**Crystals that contain sulfur: computed elastic constant C11, elastic constant C12 and volume per atom**

Using MACE 0.3.16 at the MACE-MPA-0 level, we obtain the elastic constant C11, elastic constant C12 and volume per atom of 15 crystals that contain sulfur, listed in the table.

| crystal | C11 (GPa) | C12 (GPa) | volume per atom (Å³) |
|---|---|---|---|
| CsReS4 (I4_1/amd) | 17 | 6.83 | 34.5 |
| ScAgS2 (I-42d) | 52 | 46.03 | 24.7 |
| ZnPb2S3 (I4/mmm) | 55 | 27.13 | 26.3 |
| HgS (zinc blende) | 58 | 43.43 | 27.1 |
| NaLiTaNbS6 (R3) | 61 | 37.20 | 21.1 |
| KNbS3 (R3m) | 63 | 42.26 | 24.3 |
| CsPt2S3 (R-3m) | 77 | 23.73 | 27.6 |
| Hf4SeS7 (R3m) | 78 | 22.50 | 23.7 |
| Mg2Hg2SeS3 (R3m) | 80 | 39.53 | 26.1 |
| Zn2HgS3 (P6_3mc) | 89 | 46.12 | 22.3 |
| RbOs2S6 (Fd-3m) | 90 | 48.41 | 23.5 |
| MgGeS3 (R-3) | 120 | 67.67 | 19.4 |
| ZnBe3Se2S2 (P3m1) | 136 | 53.52 | 17.6 |
| Sc2Ni3S2 (R-3m) | 158 | 57.27 | 15.1 |
| EuTiSO2 (P4/mmm) | 276 | 135.55 | 15.1 |

In most cases a larger volume per atom comes with a lower elastic constant C11. A comparison of CsPt2S3 and ScAgS2 runs against this tendency. CsPt2S3 has the larger volume per atom of the two (27.6 Å³ against 24.7 Å³), while its elastic constant C11 (77 GPa) is higher than that of ScAgS2 (52 GPa).